Calculations with PBE in SIESTA give the electron affinity, band gap and ionisation energy of 14 films with (11-20) faces, collected in the table below. The atoms sit where a prior relaxation with r2SCAN placed them.

```json
[
  {"crystal": "Zn5Te4Se(11-20)", "crystal structure": "R3m", "film": "8.5 Å", "electron affinity (eV)": 3.3, "band gap (eV)": 2.03, "ionisation energy (eV)": 5.316},
  {"crystal": "ZnCdSeS(11-20)", "crystal structure": "R3m", "film": "10.0 Å", "electron affinity (eV)": 4.0, "band gap (eV)": 1.74, "ionisation energy (eV)": 5.726},
  {"crystal": "CsGeCl3(11-20)", "crystal structure": "R3m", "film": "3.9 Å", "electron affinity (eV)": 2.0, "band gap (eV)": 3.49, "ionisation energy (eV)": 5.474},
  {"crystal": "AlGa2Sb2As(11-20)", "crystal structure": "P3m1", "film": "6.4 Å", "electron affinity (eV)": 4.5, "band gap (eV)": 0.22, "ionisation energy (eV)": 4.751},
  {"crystal": "Na2PtC2(11-20)", "crystal structure": "P-3m1", "film": "4.5 Å", "electron affinity (eV)": 1.7, "band gap (eV)": 0.91, "ionisation energy (eV)": 2.564},
  {"crystal": "AlInP2(11-20)", "crystal structure": "R3m", "film": "8.0 Å", "electron affinity (eV)": 3.9, "band gap (eV)": 1.46, "ionisation energy (eV)": 5.386},
  {"crystal": "NaLuS2(11-20)", "crystal structure": "R-3m", "film": "5.8 Å", "electron affinity (eV)": 2.5, "band gap (eV)": 1.72, "ionisation energy (eV)": 4.267},
  {"crystal": "KNO3(11-20)", "crystal structure": "R3m", "film": "8.3 Å", "electron affinity (eV)": 2.8, "band gap (eV)": 2.98, "ionisation energy (eV)": 5.775},
  {"crystal": "BaCd2P2(11-20)", "crystal structure": "P-3m1", "film": "6.7 Å", "electron affinity (eV)": 2.9, "band gap (eV)": 0.62, "ionisation energy (eV)": 3.481},
  {"crystal": "GaInBiAs(11-20)", "crystal structure": "R3m", "film": "13.2 Å", "electron affinity (eV)": 3.9, "band gap (eV)": 0.34, "ionisation energy (eV)": 4.233},
  {"crystal": "Ba2PCl(11-20)", "crystal structure": "R-3m", "film": "6.9 Å", "electron affinity (eV)": 1.6, "band gap (eV)": 0.61, "ionisation energy (eV)": 2.222},
  {"crystal": "K2PtC2(11-20)", "crystal structure": "P-3m1", "film": "7.8 Å", "electron affinity (eV)": 1.8, "band gap (eV)": 0.45, "ionisation energy (eV)": 2.253},
  {"crystal": "ScAlO3(11-20)", "crystal structure": "R3c", "film": "10.1 Å", "electron affinity (eV)": 2.7, "band gap (eV)": 3.87, "ionisation energy (eV)": 6.527},
  {"crystal": "Zn2SeS(11-20)", "crystal structure": "P3m1", "film": "7.8 Å", "electron affinity (eV)": 3.1, "band gap (eV)": 2.78, "ionisation energy (eV)": 5.900}
]
```

Looking at ionisation energy alone, ScAlO3(11-20) leads with 6.527 eV, and Ba2PCl(11-20) trails with 2.222 eV. As a rule, ionisation energy and band gap rise together in this table. AlGa2Sb2As(11-20) and Na2PtC2(11-20) go against this tendency. AlGa2Sb2As(11-20) has the higher ionisation energy (4.751 eV against 2.564 eV), yet its band gap is smaller than that of Na2PtC2(11-20): 0.22 eV compared with 0.91 eV. For ionisation energy, the 3 crystals that contain selenium average 5.647 eV, against 4.267 eV for the others. In ionisation energy, CsGeCl3(11-20) and AlInP2(11-20) hardly differ (5.474 eV and 5.386 eV), yet the band gap of CsGeCl3(11-20) is 3.49 eV while that of AlInP2(11-20) is 1.46 eV.